# Effective electron mass and minimum direct gap of single layers

The table below lists the effective electron mass and minimum direct gap of 7 single layers, calculated with LDA in FLEUR. The structures used here come from an earlier relaxation with r2SCAN.

| crystal | electron mass (mₑ) | minimum direct gap (eV) |
|---|---|---|
| GaTe | 0.27 | 1.7 |
| HgI2 | 0.43 | 1.7 |
| InSe | 0.16 | 1.4 |
| AlSe | 0.45 | 2.5 |
| GaSe | 0.14 | 1.9 |
| PbO | 0.34 | 2.5 |
| CdF2 | 0.55 | 3.7 |

Crystals with a larger minimum direct gap mostly have a larger effective electron mass as well. GaSe and GaTe go against this: GaSe has a minimum direct gap of 1.9 eV and GaTe one of 1.7 eV, but the effective electron mass is 0.14 mₑ for GaSe and 0.27 mₑ for GaTe, so that of GaSe is smaller.